# Ionisation energy, surface energy, minimum direct gap and mean nearest-neighbour distance in a set of films with (11-20) faces

The table below gives the ionisation energy, surface energy, minimum direct gap and mean nearest-neighbour distance of 11 films with (11-20) faces, calculated with HSE06 in the unnamed plane-wave code.

```
crystal            crystal structure    film  ionisation energy (eV)  surface energy (J/m²)  minimum direct gap (eV)  mean nearest-neighbour distance (Å)
BaNiF6(11-20)                   R-3m  11.0 Å                   10.45                   0.22                     3.87                               1.8935
ZnSe(11-20)                      R3m   8.0 Å                    6.42                   0.33                     3.02                               2.4052
ZnAl4As4Se(11-20)                R3m   4.0 Å                    6.12                   0.58                     2.73                               2.3782
In4AsP3(11-20)                  P3m1   6.3 Å                    5.81                   0.61                     1.90                               2.5379
ZnInAsSe(11-20)                  R3m  16.7 Å                    5.57                   0.41                     1.54                               2.4964
ZnTe(11-20)                   P6_422  11.4 Å                    5.28                   0.34                     1.19                               2.6279
CuScO2(11-20)                   R-3m   8.0 Å                    4.92                   1.13                     3.54                               1.8822
ZrZnN2(11-20)                   P3m1   8.2 Å                    4.85                   1.57                     3.21                               1.9695
SrMg2As2(11-20)                P-3m1   8.8 Å                    4.64                   0.82                     1.88                               2.7201
CaCu2S2(11-20)                 P-3m1  11.5 Å                    4.63                   0.61                     2.26                               2.4215
BaAgP(11-20)                P6_3/mmc   4.4 Å                    3.28                   0.67                     1.16                               2.7095
```

There is a general tendency for the ionisation energy to be lower where the surface energy is higher, although the pattern is not strict. An exception is CuScO2(11-20) compared with CaCu2S2(11-20): although the surface energy of CuScO2(11-20) is higher (1.13 J/m² against 0.61 J/m²), its ionisation energy is higher (4.92 eV against 4.63 eV). The surface energy ranges from 0.22 J/m² for BaNiF6(11-20) up to 1.57 J/m² for ZrZnN2(11-20).